### Calculated c-axis lattice thermal conductivity at 300 K and mean nearest-neighbour distance for crystals that contain tellurium

Below you will find c-axis lattice thermal conductivity at 300 K and mean nearest-neighbour distance of 13 crystals that contain tellurium. The numbers come from PET-MAD-S 1.6 calculations run in UPET. The mean atomic mass in the table is not a calculated result. It follows directly from the formula.

<table>
<tr><th>crystal</th><th>structure</th><th>c-axis lattice thermal conductivity at 300 K (W/(m K))</th><th>mean nearest-neighbour distance (Å)</th><th>mean atomic mass (u)</th></tr>
<tr><td>MgZn3Te4</td><td>I-42m</td><td>16</td><td>2.6654</td><td>91.4</td></tr>
<tr><td>Zn4Te3Se</td><td>P-4m2</td><td>14</td><td>2.5847</td><td>90.4</td></tr>
<tr><td>Mg2TeS</td><td>P-4m2</td><td>14</td><td>2.5668</td><td>52.1</td></tr>
<tr><td>Mg2TeSe</td><td>P3m1</td><td>10</td><td>2.6375</td><td>63.8</td></tr>
<tr><td>MgCdTe2</td><td>P-4m2</td><td>6</td><td>2.8058</td><td>98.0</td></tr>
<tr><td>Cd2TeS</td><td>P-4m2</td><td>5</td><td>2.6436</td><td>96.1</td></tr>
<tr><td>ZnCd2Te3</td><td>P3m1</td><td>4</td><td>2.7395</td><td>112.2</td></tr>
<tr><td>Cd4Te3Se</td><td>P-4m2</td><td>4</td><td>2.7790</td><td>113.9</td></tr>
<tr><td>Al2CuAgTe4</td><td>I-4</td><td>4</td><td>2.6344</td><td>92.0</td></tr>
<tr><td>Zn3CdTe2Se2</td><td>P3m1</td><td>3</td><td>2.5554</td><td>90.2</td></tr>
<tr><td>In2CuAgTe4</td><td>I-4</td><td>3</td><td>2.6735</td><td>113.9</td></tr>
<tr><td>GeTe</td><td>R3m</td><td>3</td><td>2.8266</td><td>100.1</td></tr>
<tr><td>MgHg4Te5</td><td>I-4m2</td><td>1</td><td>2.8307</td><td>146.5</td></tr>
</table>

For c-axis lattice thermal conductivity at 300 K, the range runs from 1 W/(m K) for MgHg4Te5 up to 16 W/(m K) for MgZn3Te4. In most cases a higher mean atomic mass goes along with a lower c-axis lattice thermal conductivity at 300 K. MgCdTe2 goes against this: its mean atomic mass is higher than that of Zn3CdTe2Se2 (98.0 u against 90.2 u), yet its c-axis lattice thermal conductivity at 300 K is higher (6 W/(m K) against 3 W/(m K)). The same kind of exception shows up for MgZn3Te4 and Mg2TeSe. Although MgZn3Te4 has the higher mean atomic mass of the two (91.4 u vs. 63.8 u), its c-axis lattice thermal conductivity at 300 K of 16 W/(m K) is higher than the 10 W/(m K) of Mg2TeSe. Zn4Te3Se and Al2CuAgTe4 have nearly the same mean atomic mass (90.4 u and 92.0 u), but their values for c-axis lattice thermal conductivity at 300 K differ clearly: 14 W/(m K) against 4 W/(m K). Averaged over the 5 crystals that contain magnesium, the c-axis lattice thermal conductivity at 300 K is 9 W/(m K). The others average 5 W/(m K).

Whether all of these crystals can be made is not something these calculations reveal, and some of them have only been described on paper.